I ran r2SCAN calculations in VASP 6.6.1 for 10 crystals of space group R-3m, and the table gives the resulting minimum optical phonon frequency and band gap.

```
crystal   min. optical phonon at Γ (cm⁻¹)  band gap (eV)
BAs                                130.06            0.5
KCoO2                              146.36            1.7
YIn3N4                              85.84            1.1
Mg3Cd2O5                            76.39            2.4
Mg2SeS                             137.78            2.6
RbLaS2                              67.85            3.0
Rb2Sn2O3                            58.55            1.4
HgPbO2                              39.18            1.3
CsScSe2                             60.77            1.7
AgHF2                              114.90            1.9
```

Comparing the minimum optical phonon frequency with the band gap across the table, no consistent relation emerges.